**Work function and net spin moment per atom of films with (110) faces**

For 16 films with (110) faces, the table gives the work function and net spin moment per atom as PBE calculations in Quantum ESPRESSO 7.5 yield them.

| crystal | crystal structure | film | work function (eV) | net moment per atom (μB) |
|---|---|---|---|---|
| Ti5Al3Si2(110) | – | 10 Å, Si at the surface | 3.67 | 0.01 |
| ZnNi2Pt(110) | – | 8 Å, Pt at the surface | 5.39 | 0.09 |
| TiCo(110) | CsCl type | 10.5 Å | 4.08 | 0.16 |
| NiAg2Pd(110) | Pmmm | 4.6 Å | 4.87 | 0.19 |
| CoCu2Ag(110) | P4/mmm | 7.6 Å | 4.40 | 0.42 |
| Al3Co5Pt2(110) | – | 10 Å, Pt at the surface | 5.27 | 0.50 |
| Ni3Pd2(110) | I4/mmm | 7.6 Å | 4.95 | 0.60 |
| NbMnN(110) | I4_1md | 7.4 Å | 3.45 | 0.68 |
| MnSb3P(110) | – | 8 Å, P at the surface | 4.79 | 0.69 |
| Li3Mn2Ag5(110) | – | 11 Å, Mn at the surface | 4.17 | 0.86 |
| MnNi2Sn(110) | Heusler | 4.3 Å | 4.31 | 1.17 |
| Fe2NiNO(110) | I4mm | 4.0 Å | 4.35 | 1.17 |
| MnGa(110) | P4/mmm | 11.5 Å | 4.55 | 1.45 |
| Co(110) | fcc | 12.4 Å | 4.39 | 1.73 |
| FeCo4(110) | I4/mmm | 5.3 Å | 4.63 | 1.98 |
| MnFeNi2(110) | P4mm | 3.5 Å | 4.52 | 2.08 |

We find no clear connection between the work function and the net spin moment per atom among these crystals. The 3 crystals that contain iron have a mean net spin moment per atom of 1.74 μB, the others one of 0.66 μB.

Of all entries, MnFeNi2(110) shows the largest net spin moment per atom (2.08 μB), while Ti5Al3Si2(110) shows the smallest (0.01 μB). For CoCu2Ag(110) the work function is 4.40 eV and for Co(110) it is 4.39 eV, almost the same, but the net spin moment per atom reaches 0.42 μB and 1.73 μB respectively.